### Minimum optical phonon frequency, Young's modulus and bulk modulus of crystals of space group P-62m

The following table gathers 10 crystals of space group P-62m. For each of them, the minimum optical phonon frequency, Young's modulus and bulk modulus were obtained by calculation with PET-OMAD-S in UPET.

| crystal | min. optical phonon at Γ (cm⁻¹) | Young's modulus (GPa) | bulk modulus (GPa) |
|---|---|---|---|
| NbMoSi | 109.89 | 272 | 203 |
| YGaGe | −56.55 | 61 | 70 |
| Na2Nb3TeS6 | 19.28 | 54 | 68 |
| Re3Sb2S3 | 88.53 | 174 | 155 |
| Re3As2S3 | 78.03 | 172 | 174 |
| CaAgGe | 74.95 | 72 | 63 |
| Mg4PCl5 | 63.67 | 31 | 36 |
| Hf3Sb2S3 | 83.58 | 113 | 94 |
| Re3P2S3 | 74.22 | 182 | 189 |
| Hf3Cu4As2 | 82.35 | 149 | 143 |

The Young's modulus spans a range from 31 GPa for Mg4PCl5 up to 272 GPa for NbMoSi. The bulk modulus tends to follow the Young's modulus. Crystals whose Young's modulus is higher mostly show a higher bulk modulus, though not in every case. Exceptions exist, and Re3Sb2S3 and Re3As2S3 provide one. Although Re3Sb2S3 has the higher Young's modulus of the two, 174 GPa against 172 GPa, its bulk modulus of 155 GPa is lower than that of Re3As2S3, 174 GPa. Among the 3 crystals that contain rhenium, the mean Young's modulus is 176 GPa. The remaining crystals have a mean of 107 GPa. The reader should read any negative entry in the table as an imaginary frequency, and an imaginary frequency means that the structure, as given, is not stable.